# Calculated densities of states near the Fermi level of crystals that contain gallium

We calculated the densities of states near the Fermi level of 7 crystals that contain gallium with optB86b-vdW, using VASP, and the results are listed below. All structures used here were first relaxed with r2SCAN. The mean atomic mass does not come out of the calculations but follows from the chemical formula.

| crystal | DOS within 0.2 eV of the Fermi level (states/eV per atom) | mean atomic mass (u) |
|---|---|---|
| Al4GaIr5 (P4/mmm) | 0.31 | 114 |
| LaGa2 (Imma) | 0.62 | 93 |
| Ga3Sb2As (P3m1) | 0.04 | 88 |
| LiGa2Ir (Heusler) | 0.40 | 85 |
| Nb6AlGa (Pm-3) | 1.43 | 82 |
| GaMo2C (P6_3/mmc) | 0.58 | 68 |
| Ga3AsN2 (P3m1) | 0.11 | 52 |

The density of states near the Fermi level ranges from 0.04 states/eV per atom for Ga3Sb2As up to 1.43 states/eV per atom for Nb6AlGa. We do not see any clear link between mean atomic mass and density of states near the Fermi level for these crystals.